### Calculated volume per atom and density: crystals of space group P3m1

The volume per atom and density in the following table are calculated values. They were obtained with PBE in VASP for 6 crystals of space group P3m1.

| crystal | volume per atom (Å³) | density (g/cm³) |
|---|---|---|
| NbAlW3N5 | 10.252 | 12.01 |
| Co8Ni3Ir3 | 11.997 | 12.10 |
| Al3In3PN5 | 14.481 | 5.03 |
| VGaGeC | 15.981 | 5.33 |
| AlBSb2 | 24.110 | 4.84 |
| Zr3Ge4Sn | 27.342 | 5.18 |

Of all crystals in the table, Zr3Ge4Sn has the largest volume per atom (27.342 Å³), and NbAlW3N5 has the smallest volume per atom (10.252 Å³). The density and the volume per atom tend to move in opposite directions in this table, although not every pair of crystals follows the pattern.

Not every pair fits. Take Co8Ni3Ir3 (density 12.10 g/cm³, volume per atom 11.997 Å³) and NbAlW3N5 (density 12.01 g/cm³, volume per atom 10.252 Å³): Co8Ni3Ir3 has the higher density, yet its volume per atom is larger. The density of a crystal is its mean atomic mass divided by its volume per atom. Taking the mass in u and the volume in Å³, we multiply the quotient by 1.6605 to obtain g/cm³. Calculations of this kind do not tell us whether all of these crystals can be made. Some of them exist only on paper.